Below are formation energy and net spin moment per atom of 9 crystals that contain nickel, calculated with PBEsol using GPAW. Only the mean atomic mass is not calculated. It is fixed by the formula.

```
crystal             mean atomic mass (u)  formation energy (eV/atom)  net moment per atom (μB)
Ti2ZnNiO6 (R3)                      31.6                       -2.28                       0.2
AlNi3 (Cu3Au type)                  50.8                       -0.44                       0.2
Co3NiSiGe (P3m1)                    56.0                       -0.34                       0.2
NbZn2Ni9 (P4/mmm)                   62.7                       -0.22                       0.2
Fe8Ni3Pt (P-3m1)                    68.2                        0.08                       1.9
LaCo4Ni (Cmmm)                      72.2                       -0.04                       1.0
Co3Ni2IrRu2 (Pmmm)                  86.1                        0.12                       0.7
CoNiPt (Imm2)                      104.2                       -0.06                       0.9
NiPt (P-3m1)                       126.9                        0.06                       0.5
```

On the whole, net spin moment per atom follows formation energy: where the formation energy is higher, the net spin moment per atom tends to be larger. Compare Co3Ni2IrRu2 with LaCo4Ni. Co3Ni2IrRu2 has the higher formation energy, 0.12 eV/atom against -0.04 eV/atom, and still its net spin moment per atom of 0.7 μB is smaller than the 1.0 μB of LaCo4Ni. For the 3 entries that contain platinum, the mean net spin moment per atom comes to 1.1 μB, while the rest come to 0.4 μB.